Here are minimum direct gap and effective electron mass of 7 crystals of space group P4/mmm that contain oxygen. Every number comes from an SCAN calculation in VASP. The input structures are r2SCAN-relaxed.

\begin{tabular}{lrr}
\hline
crystal & minimum direct gap (eV) & electron mass (mₑ) \\
\hline
Ba2Sn3PbO9 & 2.28 & 0.230 \\
BaSrTi2O6 & 2.43 & 0.622 \\
Ba2ZrTiO6 & 2.79 & 0.663 \\
BaSrZr2O6 & 4.08 & 0.514 \\
Sr3ZrHf2O9 & 4.34 & 0.529 \\
Ca2ZrHfO6 & 4.34 & 0.523 \\
BaSrHf2O6 & 4.44 & 0.482 \\
\hline
\end{tabular}

Knowing the effective electron mass of a crystal here tells you little about its minimum direct gap. Effective electron mass decreases steadily down the group: BaSrTi2O6 0.622 mₑ, BaSrZr2O6 0.514 mₑ, BaSrHf2O6 0.482 mₑ.